This table gives gap between filled and empty levels and maximum atomic spin moment for 7 nitrogen-doped crystals that contain oxygen. The values are not measured. They were calculated with r2SCAN, using VASP. The structures used here are not relaxed with the same method. They were relaxed earlier with PBEsol.

```
crystal,crystal structure,defect,gap between filled and empty levels (eV),max. spin moment of an atom (μB)
MgZnO2,Pm,"N-doped, cell of 24 atoms",0.0,0.39
Mg2ZnO3,P-3m1,"N-doped, +3% biaxial strain in the (0001) plane, cell of 24 atoms",0.0,0.41
Mg2TiO4,Imma,"N-doped, cell of 28 atoms",0.9,0.55
La2O3,P6/mmm,"N-doped, +2% biaxial strain in the (0001) plane, cell of 30 atoms",1.1,0.55
TiO2,Pnma,"N-doped, cell of 24 atoms",1.2,0.57
SiO2,P1,"N-doped, cell of 24 atoms",2.1,0.58
GdTaO4,C2/c,"N-doped, cell of 24 atoms",1.2,6.75
```

Crystals with a larger maximum atomic spin moment mostly have a larger gap between filled and empty levels as well. This is a tendency, not a strict rule. N-doped GdTaO4 and N-doped SiO2 do not follow this tendency. N-doped GdTaO4 has the larger maximum atomic spin moment (6.75 μB against 0.58 μB), but its gap between filled and empty levels is smaller (1.2 eV against 2.1 eV). Compare N-doped TiO2 and N-doped SiO2. Their maximum atomic spin moments are close, 0.57 μB against 0.58 μB. Their gaps between filled and empty levels are not: 1.2 eV against 2.1 eV. Split the table in two groups. The 3 crystals that contain magnesium have a mean gap between filled and empty levels of 0.3 eV, and all others have a mean of 1.4 eV.